We use UPET to calculate, with PET-OMAD-S, the lattice parameter b, lattice parameter c and volume per atom of 7 crystals of space group P2_1 that contain oxygen. The table collects the results.

| crystal | b (Å) | c (Å) | volume per atom (Å³) |
|---|---|---|---|
| SnSiO4 | 7.46 | 7.50 | 17.49 |
| CrWO6 | 7.59 | 6.99 | 12.99 |
| WMoO6 | 7.57 | 7.41 | 13.70 |
| ZrMoO4 | 5.13 | 5.13 | 10.81 |
| SiGeN2O | 4.99 | 5.38 | 12.89 |
| HfTiO4 | 5.02 | 5.12 | 10.43 |
| HfWO4 | 5.05 | 5.22 | 10.75 |

The lattice parameter c is largest for SnSiO4 and smallest for HfTiO4: 7.50 Å against 5.12 Å. Where the volume per atom is larger, the lattice parameter c tends to be larger too. The tendency fails for ZrMoO4 against HfWO4: the volume per atom of ZrMoO4 is larger (10.81 Å³ versus 10.75 Å³), and still its lattice parameter c is smaller (5.13 Å versus 5.22 Å). A similar volume per atom does not guarantee a similar lattice parameter c: CrWO6 and SiGeN2O give 12.99 Å³ and 12.89 Å³, but 6.99 Å and 5.38 Å.